**Longitudinal speed of sound, entropy at 298 K and electronic permittivity for crystals of three elements**

Here we look at 6 crystals of three elements. For each one, the table gives the longitudinal speed of sound, entropy at 298 K and electronic permittivity, calculated with LDA using VASP.

```
crystal       structure  longitudinal speed of sound (km/s)  entropy at 298 K (J/(K·mol of atoms))  electronic relative permittivity
VAlO4              Cmcm                                7.61                                  13.86                              4.18
HfPtSi     half-Heusler                                4.78                                  31.03                             15.28
CdZnS2            P-4m2                                4.83                                  32.13                              6.37
VGaO4              Cmcm                                6.45                                  16.70                              4.48
ZnBeSe2           P-4m2                                5.10                                  28.29                              6.70
Na5Li3Te4         P-43m                                3.52                                  37.06                              4.61
```

As a general tendency, the longitudinal speed of sound is lower where the entropy at 298 K is higher. The trend is not followed by CdZnS2 and HfPtSi. The entropy at 298 K of CdZnS2 is higher (32.13 J/(K·mol of atoms), against 31.03 J/(K·mol of atoms) for HfPtSi), while the longitudinal speed of sound of CdZnS2, at 4.83 km/s, is higher than the 4.78 km/s of HfPtSi.